Here we look at 12 crystals of the Cu3Au type. Their density and lattice parameter a were calculated with PET-MAD-S 1.6, using UPET, and are collected in the table.

```
crystal  density (g/cm³)   a (Å)
Ir3Mo              19.22  3.8732
ScIr3              17.07  3.9249
AuPd3              13.70  3.9704
Pt3Sn              18.02  4.0179
ZrZn3               7.28  4.0324
NbW3               16.03  4.0565
Nb3Sn               8.79  4.2184
ZrCd3               8.45  4.3834
ZrHg3              13.33  4.4194
ZrIn3               8.08  4.4741
NaCd3               6.58  4.4960
SrSn3               6.45  4.8529
```

On the whole, the density decreases as the lattice parameter a increases. A case that runs against it is ZrHg3, whose lattice parameter a of 4.4194 Å exceeds the 4.0324 Å of ZrZn3, while its density of 13.33 g/cm³ is higher than the value for ZrZn3, 7.28 g/cm³.